## Data set: distance to the site's neighbours, density of states near the Fermi level and change in volume per atom of point defects in crystals that contain oxygen

This table lists the distance to the site's neighbours, density of states near the Fermi level and change in volume per atom of 7 point defects in crystals that contain oxygen. We calculate all values with HSE06 in the unnamed plane-wave code.

| crystal | crystal structure | defect | mean distance to neighbours (Å) | DOS within 0.4 eV of the Fermi level (states/eV per atom) | change in volume (%) |
|---|---|---|---|---|---|
| Sr6TaO8 | Fm-3m | Ca-doped, cell of 30 atoms | 2.4733 | 0.193 | −1.3 |
| RuO2 | Pa-3 | 25% Bi | 2.3367 | 0.262 | 14.4 |
| Zr4O | R-3 | C-doped, cell of 30 atoms | 2.2604 | 0.428 | 0.8 |
| CdO | rock salt | Ga-doped, cell of 32 atoms | 2.0728 | 0.034 | −0.9 |
| Sr2Cu3O5 | Cmmm | In-doped, cell of 40 atoms | 2.0619 | 0.109 | 1.7 |
| IrO2 | P4_2/mnm | Be-doped, cell of 24 atoms | 1.8913 | 0.313 | −3.2 |
| SrCuO2 | P4/mmm | 12.5% Al | 1.8342 | 0.125 | 0.3 |

RuO2 with 25% Bi has the largest change in volume per atom in the table, at 14.4 %, and Be-doped IrO2 has the smallest, at −3.2 %. In these data, the change in volume per atom does not follow the distance to the site's neighbours in any clear way.